**Table of mean nearest-neighbour distance, formation energy and density for crystals of space group Pm**

The table lists the mean nearest-neighbour distance, formation energy and density of 9 crystals of space group Pm, calculated with r2SCAN in VASP. Unlike the other columns, the mean atomic mass follows directly from the formula.

```
crystal        mean nearest-neighbour distance (Å)  formation energy (eV/atom)  density (g/cm³)  mean atomic mass (u)
Si11Sn5                                      2.438                      0.1793             3.87                 56.41
Si3Ge3Sn2                                    2.449                      0.1093             4.56                 67.45
AlIn2P2N                                     2.234                     -0.3588             4.65                 55.43
AlIn7Sb3As2P3                                2.572                     -0.3102             5.14                 89.92
Si6GeSn2PbC6                                 1.978                      0.3579             5.26                 47.36
In4SbAs2P                                    2.628                     -0.3127             5.38                 95.23
Hf2WSiO8                                     1.922                     -3.0044             8.79                 58.07
Pd4SiGe3                                     2.475                     -0.4457             8.81                 83.96
Ta4NbMo3C4                                   2.150                     -0.4908            11.94                 96.05
```

A higher formation energy mostly goes with a lower density. One exception is Si6GeSn2PbC6. It has a higher formation energy than Si3Ge3Sn2, 0.3579 eV/atom against 0.1093 eV/atom, but a higher density, 5.26 g/cm³ against 4.56 g/cm³.

Averaged over the 3 crystals that contain tin, the density is 4.56 g/cm³, against 7.45 g/cm³ for the rest. Ta4NbMo3C4 has the highest density in the table (11.94 g/cm³). The lowest belongs to Si11Sn5 (3.87 g/cm³).